Below are the minimum direct gap, effective electron mass and electron affinity of 13 single layers. All values were calculated with r2SCAN in GPAW.

| crystal | minimum direct gap (eV) | electron mass (mₑ) | electron affinity (eV) |
|---|---|---|---|
| TiSeS | 0.9 | 1.62 | 5.8 |
| TiSn3S8 | 1.3 | 0.46 | 6.0 |
| BaSb2Te4 | 1.4 | 0.13 | 4.6 |
| Mo2TeSe3 | 1.4 | 0.56 | 4.0 |
| Ga3P2N | 1.5 | 0.14 | 3.6 |
| HfSn3S8 | 1.6 | 0.34 | 5.8 |
| InI3 | 2.3 | 1.30 | 4.5 |
| HgBr2 | 2.6 | 0.56 | 4.8 |
| CdH2O2 | 2.9 | 0.46 | 1.7 |
| AlN | 4.2 | 0.53 | 2.1 |
| CaH2O2 | 4.5 | 0.76 | 0.8 |
| CdF2 | 4.6 | 0.55 | 4.5 |
| MgBr2 | 5.3 | 0.41 | 2.5 |

The effective electron mass ranges from 0.13 mₑ for BaSb2Te4 to 1.62 mₑ for TiSeS. No clear connection between the effective electron mass and the electron affinity can be seen in this table.